# Elastic constant C13, elastic constant C44, bulk modulus and elastic constant C33 of crystals that contain nitrogen: calculated values

For each of 7 crystals that contain nitrogen, the table gives the elastic constant C13, elastic constant C44, bulk modulus and elastic constant C33 as calculated with revPBE+D3(BJ) in SIESTA.

```json
[
  {"crystal": "ZnSiN2", "structure": "R3m", "C13 (GPa)": 95.85, "C44 (GPa)": 74.00, "bulk modulus (GPa)": 189.48, "C33 (GPa)": 392},
  {"crystal": "ZnSiN2", "structure": "P3m1", "C13 (GPa)": 85.81, "C44 (GPa)": 59.97, "bulk modulus (GPa)": 178.57, "C33 (GPa)": 410},
  {"crystal": "ZnGeN2", "structure": "P3m1", "C13 (GPa)": 67.96, "C44 (GPa)": 47.05, "bulk modulus (GPa)": 140.51, "C33 (GPa)": 301},
  {"crystal": "MgGeN2", "structure": "R3m", "C13 (GPa)": 53.52, "C44 (GPa)": 43.51, "bulk modulus (GPa)": 131.16, "C33 (GPa)": 297},
  {"crystal": "ZnSnN2", "structure": "P3m1", "C13 (GPa)": 75.25, "C44 (GPa)": 39.29, "bulk modulus (GPa)": 126.39, "C33 (GPa)": 217},
  {"crystal": "MgSnN2", "structure": "R3m", "C13 (GPa)": 56.66, "C44 (GPa)": 42.12, "bulk modulus (GPa)": 116.06, "C33 (GPa)": 223},
  {"crystal": "H4NF", "structure": "P6_3mc", "C13 (GPa)": 27.73, "C44 (GPa)": 4.08, "bulk modulus (GPa)": 32.81, "C33 (GPa)": 39}
]
```

Where the bulk modulus is higher, the elastic constant C44 is mostly higher too. Against this trend, ZnSnN2 has an elastic constant C44 of 39.29 GPa, which is lower than the 42.12 GPa of MgSnN2, although its bulk modulus of 126.39 GPa is higher than the 116.06 GPa of MgSnN2. In this set, ZnSiN2 (R3m) has the highest bulk modulus and H4NF the lowest bulk modulus, with values of 189.48 GPa and 32.81 GPa. Along ZnSiN2 (P3m1) 178.57 GPa, ZnGeN2 140.51 GPa, ZnSnN2 126.39 GPa, where one element moves down its group, the bulk modulus falls step by step. For the crystals that contain zinc, 4 in all, the mean bulk modulus comes to 158.74 GPa, against 93.34 GPa for the remaining ones.